### The longitudinal speed of sound and effective hole mass of crystals that contain gallium

Using PBEsol in VASP, I worked out the longitudinal speed of sound and effective hole mass for 15 crystals that contain gallium, and these calculated values make up the table below.

\begin{tabular}{lrr}
\hline
crystal & longitudinal speed of sound (km/s) & hole mass (mₑ) \\
\hline
MgAlGaO4 (Imma) & 8.3 & 1.63 \\
Al2GaBN4 (Pmm2) & 9.9 & 0.70 \\
Sc2GaInO6 (P-3m1) & 6.7 & 0.68 \\
YGaN2 (R-3m) & 6.1 & 0.67 \\
AlGaS3 (R32) & 6.6 & 0.59 \\
Al2GaP2N (Cm) & 7.5 & 0.47 \\
AlGaAg2S4 (I-42m) & 4.8 & 0.41 \\
Al2GaIn2P5 (R3m) & 5.9 & 0.24 \\
AlGa3P4 (R3m) & 6.4 & 0.23 \\
GaIn3P4 (Amm2) & 5.0 & 0.14 \\
Ga2InAsP2 (Imm2) & 5.2 & 0.13 \\
Al2GaSb2As (Imm2) & 4.7 & 0.12 \\
Al2Ga2InAs5 (R3m) & 4.9 & 0.12 \\
Ga4As3P (Amm2) & 5.2 & 0.11 \\
Al2GaInSb4 (P-42m) & 4.2 & 0.09 \\
\hline
\end{tabular}

The effective hole mass ranges from 0.09 mₑ for Al2GaInSb4 up to 1.63 mₑ for MgAlGaO4. Broadly speaking, the longitudinal speed of sound and the effective hole mass rise together, though there are some exceptions. One exception concerns Ga2InAsP2 and AlGaAg2S4. The longitudinal speed of sound is higher for Ga2InAsP2 (5.2 km/s) than for AlGaAg2S4 (4.8 km/s), while the effective hole mass of Ga2InAsP2, at 0.13 mₑ, is smaller than that of AlGaAg2S4, at 0.41 mₑ. Likewise, Al2GaP2N has a higher longitudinal speed of sound than YGaN2 (7.5 km/s and 6.1 km/s respectively), but the effective hole mass of Al2GaP2N is smaller, with 0.47 mₑ against 0.67 mₑ.